The table below lists the density of states near the Fermi level and work function of 9 films that contain platinum, all calculated with revPBE in GPAW. The structures used here were relaxed beforehand with PBEsol.

| crystal | crystal structure | film | DOS within 0.2 eV of the Fermi level (states/eV per atom) | work function (eV) |
|---|---|---|---|---|
| Pd2Pt(0001) | P-3m1 | 6.7 Å | 2.0 | 5.044 |
| PdPt(11-20) | R-3m | 8.2 Å | 1.9 | 4.940 |
| VPt3(111) | Cu3Au type | 8.9 Å | 1.2 | 5.074 |
| AlNi2Pt(110) | – | 8 Å, Pt at the surface | 0.8 | 4.945 |
| PtSn(11-20) | NiAs type | 8.2 Å | 0.6 | 4.417 |
| CdPtPb(110) | – | 9 Å, Cd at the surface | 0.5 | 4.024 |
| YZnPt(110) | I4mm | 12.4 Å | 0.5 | 3.396 |
| AlPt(110) | P4/mmm | 18.1 Å | 0.3 | 4.655 |
| Al4Cu3Pt2(110) | – | 12 Å, Pt at the surface | 0.3 | 4.575 |

Crystals with a larger work function tend to have a higher density of states near the Fermi level as well, though not in every case. One exception is AlPt(110). Its work function is larger than that of PtSn(11-20) (4.655 eV against 4.417 eV), yet its density of states near the Fermi level is lower (0.3 states/eV per atom against 0.6 states/eV per atom).

Pd2Pt(0001) and VPt3(111) have nearly the same work function (5.044 eV and 5.074 eV), but their densities of states near the Fermi level clearly differ: 2.0 states/eV per atom against 1.2 states/eV per atom. Grouping the rows helps here: the crystals that contain aluminium, 3 in all, have a mean density of states near the Fermi level of 0.5 states/eV per atom, and the others have a mean of 1.1 states/eV per atom.